## Elastic constant C11, maximum zone-centre phonon frequency without LO shift and Young's modulus of crystals of space group P-4m2 that contain silicon

For 15 crystals of space group P-4m2 that contain silicon we calculated the elastic constant C11, maximum zone-centre phonon frequency without LO shift and Young's modulus with SevenNet-0 in SevenNet 0.13.0, and the results are gathered in the table below.

```
crystal      C11 (GPa)  max. phonon at Γ, no LO shift (cm⁻¹)  Young's modulus (GPa)
SiGe3            90.35                                 321.2                  62.63
La2MnCoSi2      102.07                                 363.9                  57.26
La2FeMoSi2      102.72                                 366.2                  65.24
Ca2FeMoSi2      104.49                                 365.9                  67.23
Ca2MnFeSi2      114.18                                 364.4                  58.57
La2Ti3AuSi4     132.88                                 354.0                  94.67
Si7Sn           133.92                                 420.2                  98.21
Si7C            137.98                                 584.6                 109.31
Si7Ge           152.99                                 405.2                 114.77
La2Co3AuSi4     175.65                                 344.4                 104.31
TaSiC2          266.24                                 681.6                 136.54
NbSiC2          277.88                                 689.5                 135.73
MoSiC2          305.75                                 684.6                 103.25
TiSiC2          320.36                                 674.7                 166.45
WSiC2           377.48                                 685.4                 127.89
```

NbSiC2 shows the highest maximum zone-centre phonon frequency without LO shift in this set, 689.5 cm⁻¹, and SiGe3 the lowest, 321.2 cm⁻¹. As a rule of thumb for this table, a higher elastic constant C11 goes along with a higher maximum zone-centre phonon frequency without LO shift, though not in every case. One exception to this is La2Co3AuSi4, which has a higher elastic constant C11 than La2FeMoSi2 (175.65 GPa against 102.72 GPa), yet its maximum zone-centre phonon frequency without LO shift of 344.4 cm⁻¹ is lower than the 366.2 cm⁻¹ of La2FeMoSi2. It should be kept in mind that some of these crystals exist only on paper, and calculations like these cannot show whether they can be made.